The following table covers 9 boron-doped crystals that contain carbon. Their change in volume per atom and maximum gap near the Fermi level are not measured values but results of PBEsol calculations that I carried out with VASP.

| crystal | crystal structure | defect | change in volume (%) | max. gap near the Fermi level (eV) |
|---|---|---|---|---|
| CaMgC2O6 | R-3 | B-doped, cell of 40 atoms | 0.62 | 4.9 |
| C | diamond | B-doped, +0.5% biaxial strain in the (111) plane, cell of 32 atoms | 0.34 | 3.9 |
| Si5SnC6 | Cm | B-doped, cell of 36 atoms | -1.76 | 1.8 |
| Si7SnC8 | Cm | B-doped, cell of 32 atoms | 1.30 | 1.6 |
| Si4SnC5 | I-4 | B-doped, cell of 40 atoms | 1.15 | 1.3 |
| Si5GeC6 | P3m1 | B-doped, cell of 48 atoms | 0.90 | 1.2 |
| Si3Sn2C5 | R3m | B-doped, cell of 30 atoms | -2.06 | 0.8 |
| TiSiC2 | R3m | B-doped, cell of 28 atoms | 1.05 | 0.8 |
| SnC | zinc blende | B-doped, cell of 32 atoms | 0.83 | 0.7 |

In this table, the maximum gap near the Fermi level and the change in volume per atom show no clear relation to each other. The change in volume per atom ranges from -2.06 % for B-doped Si3Sn2C5 to 1.30 % for B-doped Si7SnC8.